Point defects in crystals that contain scandium: change in volume per atom and distance to the site's neighbours

The following table holds calculated change in volume per atom and distance to the site's neighbours for 13 point defects in crystals that contain scandium. We run all calculations with PBEsol in Quantum ESPRESSO.

| crystal | crystal structure | defect | change in volume (%) | mean distance to neighbours (Å) |
|---|---|---|---|---|
| YSc2In2N5 | R-3m | 20% C | 2.3 | 2.41 |
| Sc3Al2N5 | I4/mmm | 16.7% Ti | -2.4 | 2.14 |
| ScZnAlO4 | R3m | Hg-doped, cell of 28 atoms | 4.4 | 2.14 |
| ScPd3 | Cu3Au type | Sn-doped, cell of 32 atoms | 1.0 | 2.84 |
| ScAl2Ga3N6 | Cm | 16.7% C | 2.0 | 2.05 |
| YScAlN3 | P3m1 | Zn-doped, cell of 24 atoms | 1.1 | 2.24 |
| Sc4AlN5 | R-3m | 25% Zr | 1.3 | 2.24 |
| ScNiSb | half-Heusler | 25% Ag | 5.3 | 2.74 |
| Sc2Ni2BiSb | R3m | 25% Se | -1.3 | 2.58 |
| ScAlIn2N4 | Pm | 25% O | 1.7 | 2.15 |
| Sc3In2N5 | C2/m | Ti-doped, cell of 30 atoms | -1.0 | 2.16 |
| ScNbSi2O8 | I-4m2 | Ga-doped, cell of 36 atoms | 2.1 | 1.80 |
| YScInN3 | P-3m1 | S-doped, cell of 36 atoms | 2.8 | 2.54 |

Of all crystals in the table, Sn-doped ScPd3 has the largest distance to the site's neighbours (2.84 Å) and Ga-doped ScNbSi2O8 the smallest (1.80 Å). The change in volume per atom does not follow the distance to the site's neighbours in any clear way here. Averaging the distance to the site's neighbours gives 2.16 Å over the 6 crystals that contain aluminium and 2.44 Å over the others.